For 13 crystals of space group R3m that contain iodine, the table gives the density, mean nearest-neighbour distance and band gap as we calculate them with PBE, using Quantum ESPRESSO 7.5. We add the mean atomic mass from the formula. It is not a result of the calculations.

| crystal | density (g/cm³) | mean nearest-neighbour distance (Å) | band gap (eV) | mean atomic mass (u) |
|---|---|---|---|---|
| KIO3 | 3.77 | 2.0570 | 2.54 | 42.80 |
| Na3SI | 2.50 | 2.8815 | 2.48 | 45.59 |
| KLiICl | 2.88 | 2.9776 | 3.68 | 52.10 |
| Li2IBr | 3.11 | 2.6069 | 4.04 | 55.17 |
| Cu2IBr | 5.39 | 2.5248 | 0.59 | 83.47 |
| Cs2RhI3Cl3 | 4.04 | 2.7995 | 0.00 | 95.09 |
| Cs2SnI3Cl3 | 3.74 | 2.9426 | 0.98 | 96.84 |
| Cs2HfI3Cl3 | 3.99 | 2.9327 | 2.68 | 103.48 |
| Cs2IrI3Cl3 | 4.43 | 2.8063 | 0.00 | 105.01 |
| Cs2PtI3Cl3 | 4.36 | 2.8130 | 1.18 | 105.33 |
| CsGeI3 | 4.31 | 3.0860 | 1.01 | 117.25 |
| CdHgAsI | 6.04 | 2.7244 | 0.00 | 128.71 |
| Au2IBr | 7.61 | 2.6998 | 0.00 | 150.19 |

Crystals with a larger band gap mostly have a lower density. Cu2IBr and Cs2RhI3Cl3 go against this tendency. The band gap of Cu2IBr is larger (0.59 eV against 0.00 eV), yet its density is higher (5.39 g/cm³ against 4.04 g/cm³). The comparison of Li2IBr with Na3SI gives a further exception. Although Li2IBr has the larger band gap, with 4.04 eV against 2.48 eV, its density (3.11 g/cm³) is higher than the value for Na3SI (2.50 g/cm³).